### Table of distance to the site's neighbours, change in volume per atom and maximum gap near the Fermi level for point defects in crystals that contain antimony

Listed below are 10 point defects in crystals that contain antimony. For each, the distance to the site's neighbours, change in volume per atom and maximum gap near the Fermi level were obtained by calculation with r2SCAN in the unnamed code.

```
crystal,crystal structure,defect,mean distance to neighbours (Å),change in volume (%),max. gap near the Fermi level (eV)
Al2InSb3,Cm,"Sn-doped, cell of 24 atoms",2.89,2.40,0.368
Al8SbAs7,C2,"Pb-doped, cell of 32 atoms",2.81,2.37,0.810
Al2In2SbAs3,Pmm2,"Te-doped, cell of 32 atoms",2.82,2.26,0.558
Zr3Ni3Sb4,I-43d,"Au-doped, cell of 40 atoms",2.80,1.60,0.493
MgTiNi2Sb2,I-42d,"Cu-doped, cell of 24 atoms",2.63,0.89,0.379
Ga4Sb2AsP,Pm,"Si-doped, cell of 32 atoms",2.40,0.26,0.399
LaSbO4,Pbcn,"Ta-doped, cell of 48 atoms",2.00,-0.14,3.920
BSbO4,I4_1/amd,12.5% Mo,2.06,-0.18,1.724
CdSbS2Br,C2/m,25% Se,2.70,-0.23,1.102
GeSb2Te4,R3m,"S-doped, cell of 28 atoms",2.68,-0.87,0.282
```

Of all crystals listed, Sn-doped Al2InSb3 has the largest change in volume per atom (2.40 %) and S-doped GeSb2Te4 the smallest (-0.87 %). The distance to the site's neighbours and the change in volume per atom tend to rise together across the table. Of CdSbS2Br with 25% Se and Si-doped Ga4Sb2AsP, it is CdSbS2Br with 25% Se that has the larger distance to the site's neighbours (2.70 Å, against 2.40 Å for Si-doped Ga4Sb2AsP). Its change in volume per atom, however, is smaller: -0.23 % against 0.26 %. A further exception is S-doped GeSb2Te4, whose distance to the site's neighbours of 2.68 Å is larger than the 2.00 Å of Ta-doped LaSbO4, while its change in volume per atom of -0.87 % is smaller than that of Ta-doped LaSbO4 (-0.14 %). The 3 crystals that contain aluminium have a mean change in volume per atom of 2.34 %. For the remaining crystals the mean is 0.19 %.